### Volume per atom and longitudinal speed of sound for a set of crystals of three elements

Here we collect calculated volume per atom and longitudinal speed of sound for 8 crystals of three elements. The calculations used PBEsol and were run in the unnamed plane-wave code.

| crystal | structure | volume per atom (Å³) | longitudinal speed of sound (km/s) |
|---|---|---|---|
| Al2NiRu | Heusler | 12.4 | 6.7 |
| InCuSe2 | P3m1 | 24.0 | 3.8 |
| AlPO4 | I-4 | 15.7 | 4.7 |
| BeAgN | P2_1/c | 11.5 | 5.2 |
| Cs2WCl6 | Fm-3m | 29.0 | 2.2 |
| LuSc2F9 | Cmmm | 17.3 | 6.4 |
| GaInAs2 | R3m | 25.4 | 4.4 |
| VMo3N4 | P-3m1 | 9.5 | 8.9 |

Crystals with a higher longitudinal speed of sound mostly have a smaller volume per atom, though this is a tendency and not a strict rule. The trend does not hold for Al2NiRu and BeAgN. The longitudinal speed of sound is 6.7 km/s for Al2NiRu and 5.2 km/s for BeAgN, while the volume per atom is 12.4 Å³ and 11.5 Å³ respectively, so the volume per atom of Al2NiRu is larger. Of all the crystals listed, Cs2WCl6 has the largest volume per atom, at 29.0 Å³. The smallest value belongs to VMo3N4, at 9.5 Å³.